A table of distance to the site's neighbours and gap between filled and empty levels for point defects in crystals that contain platinum

Here we look at 6 point defects in crystals that contain platinum. For each one, the table gives the distance to the site's neighbours and gap between filled and empty levels, calculated with r2SCAN using VASP 6.6.1.

| crystal | crystal structure | defect | mean distance to neighbours (Å) | gap between filled and empty levels (eV) |
|---|---|---|---|---|
| ZrPtSe2S2 | – | 8.33% I, sheet | 3.148 | 0.42 |
| ZrPtSn | half-Heusler | Pb-doped, cell of 48 atoms | 2.815 | 1.12 |
| Pt3Se4S2 | – | Cl-doped, sheet, cell of 27 atoms | 2.653 | 0.00 |
| PtTe2 | – | 7.14% P, sheet | 2.384 | 0.22 |
| PtN2 | Pa-3 | Ir-doped, cell of 24 atoms | 2.069 | 0.00 |
| K2PtC2 | P-3m1 | 25% B | 1.412 | 0.00 |

There is a tendency in the table: where the gap between filled and empty levels is larger, the distance to the site's neighbours is usually larger as well. It is a tendency, not a strict law, so some crystals may not follow it. We can see an exception when we compare Pb-doped ZrPtSn with ZrPtSe2S2 with 8.33% I. Pb-doped ZrPtSn has the larger gap between filled and empty levels (1.12 eV against 0.42 eV), and yet its distance to the site's neighbours of 2.815 Å is smaller than the 3.148 Å of ZrPtSe2S2 with 8.33% I.